We calculated the maximum shift of a host atom and outward shift of the neighbours for 11 tin vacancies in crystals that contain tin using PBE in VASP, and the results are gathered in the table.

\begin{tabular}{lrrrr}
\hline
crystal & crystal structure & defect & max. shift of a host atom (Å) & mean outward shift of neighbours (Å) \\
\hline
Si5Sn & P2/m & Sn vacancy, cell of 23 atoms & 1.30 & -0.54 \\
Si3Sn & P3m1 & Sn vacancy, cell of 35 atoms & 0.72 & -0.52 \\
SiGe4Sn3 & P3m1 & Sn vacancy (site 1 of 3), cell of 31 atoms & 0.39 & -0.33 \\
AgAuPd6Sn4 & P-3m1 & Sn vacancy (next to 3 Au and 8 Pd), cell of 35 atoms & 0.73 & -0.01 \\
Sn4Pb2Se3S3 & Pm & Sn vacancy (site 4 of 4), cell of 23 atoms & 0.23 & 0.09 \\
RbKSn2O3 & R-3m & Sn vacancy, cell of 27 atoms & 0.57 & 0.30 \\
CaSn2Pb & P2/m & Sn vacancy (site 1 of 4), cell of 23 atoms & 0.16 & -0.03 \\
SiGeSn2O8 & Immm & Sn vacancy, cell of 23 atoms & 0.15 & 0.09 \\
SnSeS & Imma & Sn vacancy (next to 2 S and 4 Se), cell of 23 atoms & 0.85 & 0.41 \\
KInSn & half-Heusler & Sn vacancy, cell of 23 atoms & 0.60 & 0.00 \\
HfSiGe2Sn4O16 & Fmmm & Sn vacancy (site 2 of 2), cell of 23 atoms & 0.08 & 0.06 \\
\hline
\end{tabular}

If you sort the entries by maximum shift of a host atom, the outward shift of the neighbours does not follow any clear pattern. At 0.41 Å, the Sn vacancy in SnSeS tops the table in outward shift of the neighbours, while the Sn vacancy in Si5Sn sits at the bottom with −0.54 Å.